## Longitudinal speed of sound, shear modulus and Debye temperature for a set of crystals that contain nitrogen

Here are the longitudinal speed of sound, shear modulus and Debye temperature for 13 crystals that contain nitrogen. All values were calculated with PBEsol, using VASP 6.6.1.

<table>
<tr><th>crystal</th><th>structure</th><th>longitudinal speed of sound (km/s)</th><th>shear modulus (GPa)</th><th>elastic Debye temperature (K)</th></tr>
<tr><td>Ti8CN3</td><td>Cmmm</td><td>8.85</td><td>130.37</td><td>736</td></tr>
<tr><td>Sc3In2N5</td><td>I4/mmm</td><td>7.74</td><td>127.16</td><td>661</td></tr>
<tr><td>ScInN2</td><td>C2/m</td><td>7.29</td><td>115.01</td><td>607</td></tr>
<tr><td>Zn2GaPN4</td><td>I-4</td><td>7.71</td><td>105.07</td><td>651</td></tr>
<tr><td>FeN</td><td>I4/mmm</td><td>7.12</td><td>85.98</td><td>577</td></tr>
<tr><td>HfMoN2F2</td><td>P-4m2</td><td>6.22</td><td>81.51</td><td>462</td></tr>
<tr><td>As3N5</td><td>Imm2</td><td>5.65</td><td>60.72</td><td>492</td></tr>
<tr><td>AlGa2P2N</td><td>Cm</td><td>6.80</td><td>59.83</td><td>500</td></tr>
<tr><td>MgTiN2</td><td>I-42d</td><td>8.22</td><td>59.03</td><td>605</td></tr>
<tr><td>MgSnN2</td><td>P3m1</td><td>6.27</td><td>56.89</td><td>464</td></tr>
<tr><td>YGa2InN4</td><td>P2/m</td><td>5.65</td><td>54.89</td><td>408</td></tr>
<tr><td>Li5TiAs2N</td><td>P4/mmm</td><td>6.34</td><td>52.24</td><td>542</td></tr>
<tr><td>Hf5GeN8</td><td>Pm</td><td>4.75</td><td>44.87</td><td>311</td></tr>
</table>

Of all the crystals here, Ti8CN3 has the highest longitudinal speed of sound (8.85 km/s), while Hf5GeN8 has the lowest (4.75 km/s). As a rule, a higher Debye temperature goes with a higher longitudinal speed of sound in this table, with some exceptions. Zn2GaPN4 and MgTiN2 go against this. The Debye temperature of Zn2GaPN4 is higher (651 K against 605 K), but its longitudinal speed of sound is lower than that of MgTiN2 (7.71 km/s against 8.22 km/s). The 3 crystals that contain titanium have a mean longitudinal speed of sound of 7.80 km/s, the others one of 6.52 km/s.